Listed below are 12 point defects in crystals that contain cadmium with their outward shift of the neighbours, maximum shift of a host atom and maximum gap near the Fermi level. All values were computed with r2SCAN using VASP.

| crystal | crystal structure | defect | mean outward shift of neighbours (Å) | max. shift of a host atom (Å) | max. gap near the Fermi level (eV) |
|---|---|---|---|---|---|
| Cd3SeS2 | Imm2 | Cd vacancy (next to 2 S and 2 Se), cell of 29 atoms | −0.5 | 0.9 | 1.3 |
| Zn3Cd3Te5Se | P3m1 | Te vacancy (site 4 of 5), cell of 35 atoms | −0.6 | 0.7 | 0.8 |
| Mg3CdF8 | P2/m | F vacancy (site 4 of 4), cell of 23 atoms | 0.2 | 0.7 | 4.3 |
| CdHg2Se3 | P3m1 | Hg-on-Se antisite (next to 4 Hg), cell of 24 atoms | 0.2 | 0.6 | 0.4 |
| MgZnCdO3 | Cm | O vacancy (next to 2 Cd, 1 Mg and 1 Zn), cell of 35 atoms | −0.1 | 0.4 | 1.8 |
| Cr2CdSe4 | spinel | Cd-on-Cr antisite, cell of 28 atoms | 0.2 | 0.2 | 0.4 |
| CdS | P6_3mc | Cd vacancy (site 1 of 2), cell of 31 atoms | 0.0 | 0.1 | 1.4 |
| Cd2SeS | P3m1 | S-on-Cd antisite (next to 4 S), cell of 32 atoms | 0.0 | 0.1 | 0.9 |
| NaCdSb | Pnma | Na vacancy, cell of 23 atoms | 0.0 | 0.1 | 0.5 |
| Mg2ZnCdS4 | R3m | Mg-on-Zn antisite, cell of 32 atoms | 0.1 | 0.1 | 2.6 |
| In2CdSe4 | I-4 | In-on-Cd antisite, cell of 35 atoms | 0.0 | 0.0 | 1.3 |
| CdSe2 | Pa-3 | Se-on-Cd antisite, cell of 24 atoms | 0.0 | 0.0 | 0.5 |

No trend linking maximum gap near the Fermi level to outward shift of the neighbours is evident in the data. Crystals that contain magnesium (3 in the table) average 2.9 eV in maximum gap near the Fermi level, against 0.8 eV for the others.